The following table holds calculated values. It gives the Poisson's ratio and elastic constant C33 for 9 crystals of space group I-4m2. The calculations used MACE-MPA-0+D3(BJ) in MACE.

```
crystal,Poisson's ratio,C33 (GPa)
In5SbAs2P2,0.341,76.17
ScTaO4,0.354,194.09
LuTaO4,0.371,208.90
LaNbSi2O8,0.348,421.79
Hf2SiSnO8,0.372,429.86
YNbSi2O8,0.322,442.13
ZrHfSiGeO8,0.316,451.24
ScNbSi2O8,0.311,452.49
LuNbSi2O8,0.306,459.04
```

The elastic constant C33 ranges from 76.17 GPa for In5SbAs2P2 to 459.04 GPa for LuNbSi2O8. Where the elastic constant C33 is higher, the Poisson's ratio is usually lower. Hf2SiSnO8 and In5SbAs2P2 go against this tendency. The elastic constant C33 of Hf2SiSnO8 is higher, at 429.86 GPa against 76.17 GPa. Yet its Poisson's ratio is higher, at 0.372 against 0.341. 6 crystals in the table contain silicon. Their mean elastic constant C33 is 442.76 GPa. The mean for the other crystals is 159.72 GPa.